Calculated density of states near the Fermi level and work function for films with (110) faces

The table lists 9 films with (110) faces with their density of states near the Fermi level and work function. I calculated all values with r2SCAN+rVV10 in VASP 6.6.1. The crystal structures were relaxed beforehand with PBEsol.

```
crystal          crystal structure                     film  DOS within 0.2 eV of the Fermi level (states/eV per atom)  work function (eV)
ScAg(110)                CsCl type                   14.4 Å                                                      0.889                 3.8
GaBi(110)              zinc blende                    6.7 Å                                                      0.125                 4.3
Al5Ni2(110)                   C2/m                   10.6 Å                                                      0.421                 4.2
Nb4SbO5(110)                     –  10 Å, Sb at the surface                                                      0.489                 4.2
LiGa4CdIr2(110)                  –   8 Å, Cd at the surface                                                      0.402                 4.2
NbAlRu2(110)               Heusler                    8.7 Å                                                      0.519                 4.6
Al4CuPt(110)                  Cmme                    6.6 Å                                                      0.359                 4.6
SrCd(110)                        –  11 Å, Sr at the surface                                                      0.893                 3.0
NaBi(110)                   P4/mmm                    7.2 Å                                                      0.892                 3.9
```

I find the highest density of states near the Fermi level for SrCd(110) (0.893 states/eV per atom) and the lowest for GaBi(110) (0.125 states/eV per atom). On the whole, a larger work function mostly comes with a lower density of states near the Fermi level here. Compare NbAlRu2(110) with LiGa4CdIr2(110): NbAlRu2(110) has the larger work function (4.6 eV versus 4.2 eV), but a density of states near the Fermi level (0.519 states/eV per atom) that is higher than that of LiGa4CdIr2(110) (0.402 states/eV per atom).